### Calculated formation energies for crystals that contain silicon

Calculated values of formation energies follow for 10 crystals that contain silicon. Method: PBEsol. Program: VASP 6.6.1. Mean atomic mass comes from the chemical formula, not from the calculations.

| crystal | structure | mean atomic mass (u) | formation energy (eV/atom) |
|---|---|---|---|
| Si2C | Cm | 23 | 0.222 |
| Pt8SiGe3 | Pmm2 | 151 | -0.305 |
| Si3Ge13 | Cm | 64 | 0.021 |
| Ag2HgSiTe3Se | Cm | 113 | -0.101 |
| Pt4Si3Ge3 | Pm | 108 | -0.510 |
| W3Si5Ge | Fmm2 | 85 | -0.363 |
| SrSi2 | P6/mmm | 48 | -0.380 |
| Ni3Ru2Si10 | Immm | 44 | -0.457 |
| Zr3Mn3Ir3Si2Ge | Imm2 | 95 | -0.540 |
| Si4Ge4PbC | Cm | 62 | 0.265 |

Si4Ge4PbC has the highest formation energy in the table, at 0.265 eV/atom. Zr3Mn3Ir3Si2Ge has the lowest, at -0.540 eV/atom. No clear link between the formation energy and the mean atomic mass appears in these results.